Table of maximum shift of a host atom and outward shift of the neighbours for point defects in crystals that contain silicon

The data set covers 10 point defects in crystals that contain silicon. For each of them the maximum shift of a host atom and outward shift of the neighbours were calculated in VASP with PBEsol, and the results are listed in the table.

\begin{tabular}{lrrrr}
\hline
crystal & crystal structure & defect & max. shift of a host atom (Å) & mean outward shift of neighbours (Å) \\
\hline
SiGe3Sn2N8 & Pm & Ge vacancy (site 3 of 3), cell of 27 atoms & 0.5 & 0.01 \\
Si3C & P3m1 & Si vacancy (site 5 of 6), −0.5\% biaxial strain in the (0001) plane, cell of 31 atoms & 0.5 & -0.41 \\
WSiC2 & P6\_3mc & Si vacancy, cell of 31 atoms & 0.4 & 0.25 \\
Si2GeSn3N8 & Pm & Si-on-Sn antisite (site 2 of 3), cell of 28 atoms & 0.3 & -0.23 \\
Si4GeSnN8 & Pm & Sn-on-Si antisite (site 1 of 4), cell of 28 atoms & 0.3 & 0.20 \\
PdPtSi2 & P2\_1/m & Pd vacancy, cell of 31 atoms & 0.2 & -0.09 \\
TiNiSi4 & R-3m & Si vacancy (10-fold site), cell of 23 atoms & 0.2 & -0.05 \\
FeSi & P2\_13 & Fe vacancy, cell of 31 atoms & 0.2 & -0.04 \\
CrSi2 & P6\_222 & Cr vacancy, cell of 26 atoms & 0.1 & -0.03 \\
YRu2Si2 & I4/mmm & Ru-on-Y antisite, cell of 25 atoms & 0.1 & -0.01 \\
\hline
\end{tabular}

The maximum shifts of a host atom do not follow the outward shifts of the neighbours in any clear way across this set.